For 9 point defects in crystals that contain sulfur we compute the distance to the site's neighbours and change in volume per atom with PET-OMat-S, using UPET, and collect the results in the table below.

```
crystal,crystal structure,defect,mean distance to neighbours (Å),change in volume (%)
ZnS,P6_3mc,"B-doped, cell of 36 atoms",1.992,-2.67
Zn2BeS3,P3m1,5.56% In,2.452,0.95
CuInS2,I-42d,"Hg-doped, cell of 32 atoms",2.573,0.11
CdHgS2,P3m1,"As-doped, cell of 36 atoms",2.576,0.86
Cd2SeS,P3m1,"In-doped, cell of 36 atoms",2.583,0.45
Pd4Se3S5,R3,10% I,2.709,2.70
AlInS3,R-3,"Hg-doped, cell of 30 atoms",2.782,2.94
Cd3SeS2,Cm,25% Bi,2.835,2.60
KS,P-62m,5.56% Br,3.177,2.28
```

A larger change in volume per atom tends to go with a larger distance to the site's neighbours in this table. Zn2BeS3 with 5.56% In and In-doped Cd2SeS depart from the trend. With a change in volume per atom of 0.95 %, Zn2BeS3 with 5.56% In exceeds In-doped Cd2SeS (0.45 %), yet the distance to the site's neighbours of Zn2BeS3 with 5.56% In, 2.452 Å, is smaller than that of In-doped Cd2SeS, 2.583 Å. A comparison of Pd4Se3S5 with 10% I with KS with 5.56% Br gives one more exception. The change in volume per atom is larger for Pd4Se3S5 with 10% I (2.70 %) than for KS with 5.56% Br (2.28 %), but the distance to the site's neighbours is smaller for Pd4Se3S5 with 10% I (2.709 Å) than for KS with 5.56% Br (3.177 Å). KS with 5.56% Br shows the largest distance to the site's neighbours in the table (3.177 Å), while B-doped ZnS shows the smallest (1.992 Å).